Table: surface energy, band gap and ionisation energy for films that contain beryllium

In this table you will find 12 films that contain beryllium. I computed their surface energy, band gap and ionisation energy with PBEsol, running VASP.

\begin{tabular}{lrrrrr}
\hline
crystal & crystal structure & film & surface energy (J/m²) & band gap (eV) & ionisation energy (eV) \\
\hline
BeF2(10-11) & P6\_222 & 10.0 Å & 0.695 & 6.145 & 8.863 \\
BeO(001) & P4\_2/mnm & 13.4 Å & 1.913 & 5.530 & 7.034 \\
ZnBeO2(110) & I-42d & 4.5 Å & 1.281 & 2.803 & 6.338 \\
ZnBeS2(11-20) & R3m & 5.4 Å & 0.583 & 2.245 & 6.255 \\
BeSe(110) & zinc blende & 7.3 Å & 0.618 & 2.423 & 6.021 \\
MgBeHgS3(11-20) & P3m1 & 5.8 Å & 0.342 & 2.118 & 5.850 \\
Be3HgSe2S2(11-20) & R3m & 5.5 Å & 0.305 & 1.488 & 5.738 \\
BeSnP2(110) & I-42d & 7.6 Å & 0.994 & 0.613 & 5.256 \\
BeGeAs2(11-20) & P3m1 & 7.6 Å & 0.739 & 0.670 & 5.235 \\
Be4CdSe5(100) & I-4m2 & 3.7 Å & 0.406 & 2.146 & 5.176 \\
NaBeAs(11-20) & P6\_3/mmc & 5.7 Å & 0.954 & 1.264 & 4.523 \\
LiBeAs(100) & P4/nmm & 3.7 Å & 0.660 & 1.417 & 3.922 \\
\hline
\end{tabular}

If we sort the table by band gap, BeSnP2(110) comes at one end with 0.613 eV and BeF2(10-11) at the other with 6.145 eV. If I compare two crystals from the table, the one with the larger band gap more often than not has the higher ionisation energy. I would point to LiBeAs(100) and BeSnP2(110) as a case that goes against this. Although LiBeAs(100) has the larger band gap (1.417 eV, compared with 0.613 eV), its ionisation energy (3.922 eV) is lower than that of BeSnP2(110) (5.256 eV). Be4CdSe5(100) and Be3HgSe2S2(11-20) break the tendency too. I get a larger band gap for Be4CdSe5(100) (2.146 eV, compared with 1.488 eV for Be3HgSe2S2(11-20)), but the ionisation energy of Be4CdSe5(100) is lower, at 5.176 eV compared with 5.738 eV. Splitting the table into the 3 crystals that contain arsenic and the rest, I find mean values of band gap of 1.117 eV and 2.835 eV.